Here you will find 15 crystals that contain tantalum, each with its bulk modulus, density, mean nearest-neighbour distance and Young's modulus. None of these values are measured. They come from PET-OMat-S calculations run in UPET.

```
crystal	structure	bulk modulus (GPa)	density (g/cm³)	mean nearest-neighbour distance (Å)	Young's modulus (GPa)
Ta2PdO6	P4_2/mnm	188.40	8.390	2.019	188
HfTaB4	Immm	268.23	11.681	2.022	533
TaNb3N4	Pm	209.72	8.041	2.070	142
Ta4NbMo3C6	Pm	271.23	11.593	2.161	325
Ta2CrCN2	P-6m2	277.22	12.214	2.165	420
Ba2TaFeO6	P4/mmm	142.44	7.265	2.169	226
TaWMo2N4	P3m1	347.25	12.273	2.173	520
HfTaNb2N4	P3m1	314.35	11.307	2.222	418
TiTa3B4	Pm-3m	226.57	10.967	2.289	319
Hf3Ti4TaSi8	Pm	153.24	7.424	2.527	230
TiTaAlCo	Pmmm	149.72	8.772	2.699	135
TiTaNbMo3	Cmm2	197.52	10.154	2.728	133
TaW7	P2/m	281.19	18.602	2.754	326
Ta2NbWMo2	Cmm2	222.99	13.547	2.777	173
TaPt3	Cu3Au type	281.55	19.956	2.825	169
```

The highest density here is that of TaPt3, 19.956 g/cm³, and the lowest is that of Ba2TaFeO6, 7.265 g/cm³. As a rule, the density is higher where the bulk modulus is higher. This is a tendency, not a strict law.

Compare HfTaNb2N4 with Ta2NbWMo2. Although HfTaNb2N4 has the higher bulk modulus (314.35 GPa, against 222.99 GPa), its density of 11.307 g/cm³ is lower than the 13.547 g/cm³ of Ta2NbWMo2. A nearly equal bulk modulus does not mean a similar density. Ta2CrCN2 has 277.22 GPa and 12.214 g/cm³, TaPt3 has 281.55 GPa and 19.956 g/cm³. Of the crystals in the table, 3 contain tungsten. Their density averages 14.807 g/cm³, while the other crystals average 10.647 g/cm³.